## Calculated effective hole mass and band gap for crystals of space group R-3m

Using VASP 6.6.1 with r2SCAN+rVV10, the effective hole mass and band gap of 8 crystals of space group R-3m were calculated, and they are listed in the following table. The mean atomic mass is taken from the formula, so it is not an output of the calculations.

| crystal | hole mass (mₑ) | mean atomic mass (u) | band gap (eV) |
|---|---|---|---|
| SnBiSbTe4 | 0.156 | 137.1 | 0.54 |
| PbBi2Te4 | 0.191 | 162.2 | 0.83 |
| As2Te2Se | 0.257 | 96.8 | 0.58 |
| B | 0.273 | 10.8 | 1.57 |
| AlSiTe | 0.348 | 60.9 | 1.14 |
| ScAlN2 | 0.473 | 25.0 | 1.13 |
| Al4C3 | 0.750 | 20.6 | 1.67 |
| NaN3 | 2.054 | 16.3 | 4.37 |

- Among these crystals, the band gap is largest for NaN3 (4.37 eV) and smallest for SnBiSbTe4 (0.54 eV).
- Crystals with a larger band gap mostly have a larger effective hole mass as well.
- An exception is B, whose band gap of 1.57 eV is larger than that of ScAlN2 (1.13 eV), while its effective hole mass, 0.273 mₑ, is smaller than that of ScAlN2, 0.473 mₑ.
- Taking the 4 crystals that contain tellurium separately, their mean band gap is 0.77 eV, compared with 2.19 eV for the remaining crystals.